Here we give the densities for 11 crystals of space group Imm2 that contain nitrogen. These are calculated values, obtained with SevenNet-l3i5 in SevenNet 0.13.0. The mean atomic mass depends only on the formula, so it is not a result of the calculations.

\begin{tabular}{lrr}
\hline
crystal & density (g/cm³) & mean atomic mass (u) \\
\hline
In5AsN4 & 6.445 & 70.50 \\
Y3AlInN5 & 5.931 & 47.86 \\
AlB2PN2 & 2.184 & 17.93 \\
Si2N2O & 2.710 & 20.04 \\
YScGaN3 & 5.577 & 40.93 \\
YScAlN3 & 4.755 & 33.81 \\
ScAlInN3 & 5.707 & 38.13 \\
Ta3CN2 & 14.485 & 97.15 \\
LiNO2 & 2.031 & 13.24 \\
ZrHfVN3 & 9.089 & 60.45 \\
YScInN3 & 6.100 & 48.45 \\
\hline
\end{tabular}

Where the mean atomic mass is higher, the density is usually higher too. The rule does not hold for every pair. Although In5AsN4 has the higher mean atomic mass (70.50 u, compared with 60.45 u for ZrHfVN3), its density of 6.445 g/cm³ is lower than the 9.089 g/cm³ of ZrHfVN3. In5AsN4 is less dense than ZrHfVN3 even though its atoms are heavier. The reason is the volume per atom: 18.164 Å³ for In5AsN4 against 11.044 Å³ for ZrHfVN3. Down the group, the density rises at each step: YScAlN3 4.755 g/cm³, YScGaN3 5.577 g/cm³, YScInN3 6.100 g/cm³. The density ranges from 2.031 g/cm³ for LiNO2 to 14.485 g/cm³ for Ta3CN2.